**Results for crystals that contain hydrogen: densities**

Calculations with r2SCAN+rVV10 in the unnamed plane-wave code provide the densities of 21 crystals that contain hydrogen, which are set out in the table below. The mean atomic mass requires no calculation, since it is fixed by the chemical formula alone.

| crystal | structure | density (g/cm³) | mean atomic mass (u) |
|---|---|---|---|
| HgH2 | I4_1/amd | 8.35 | 67.5 |
| CsH | CsCl type | 4.18 | 67.0 |
| LuH2 | fluorite | 9.54 | 59.0 |
| BaAlSiH | P3m1 | 3.83 | 48.4 |
| K2AuH3 | P-3m1 | 4.61 | 46.4 |
| SnH2 | I4_1/amd | 4.24 | 40.2 |
| SnH2 | rutile | 4.89 | 40.2 |
| Li2TlH3 | R-3m | 3.24 | 36.9 |
| CsAsH4 | P4/mmm | 4.33 | 35.3 |
| BaTeH6 | R-3 | 4.05 | 33.9 |
| ScTlH6 | Pm-3 | 6.52 | 31.9 |
| NbH2 | CdI2 type | 4.63 | 31.6 |
| InSbH6 | Amm2 | 3.06 | 30.3 |
| GeSnH6 | P4/mmm | 5.07 | 24.7 |
| SrSiH6 | Amm2 | 2.79 | 15.2 |
| NaH | P6_3/mmc | 1.23 | 12.0 |
| HF | rock salt | 3.27 | 10.0 |
| ScAlH6 | P4/mmm | 2.54 | 9.7 |
| ScAlH6 | Fm-3m | 1.36 | 9.7 |
| ScAlH6 | R-3 | 2.24 | 9.7 |
| CaSiH6 | P4/mmm | 2.18 | 9.3 |

Within this set, LuH2 has the highest density, at 9.54 g/cm³, whereas NaH has the lowest density, at 1.23 g/cm³. As a rough tendency, rather than a strict rule, the mean atomic mass is higher for those crystals whose density is higher. GeSnH6 runs against this tendency: its density of 5.07 g/cm³ is higher than that of BaAlSiH (3.83 g/cm³), yet its mean atomic mass, 24.7 u, is lower than the 48.4 u found for BaAlSiH. That BaAlSiH is less dense than GeSnH6 even though its atoms are heavier is explained by the room they occupy: 21.0 Å³ per atom in BaAlSiH, compared with 8.1 Å³ in GeSnH6. CsH and SnH2 (I4_1/amd) have nearly the same density, 4.18 g/cm³ and 4.24 g/cm³, yet their values of mean atomic mass differ clearly, at 67.0 u and 40.2 u. The 4 crystals that contain aluminium have a mean density of 2.49 g/cm³, while the remaining ones have a mean of 4.48 g/cm³.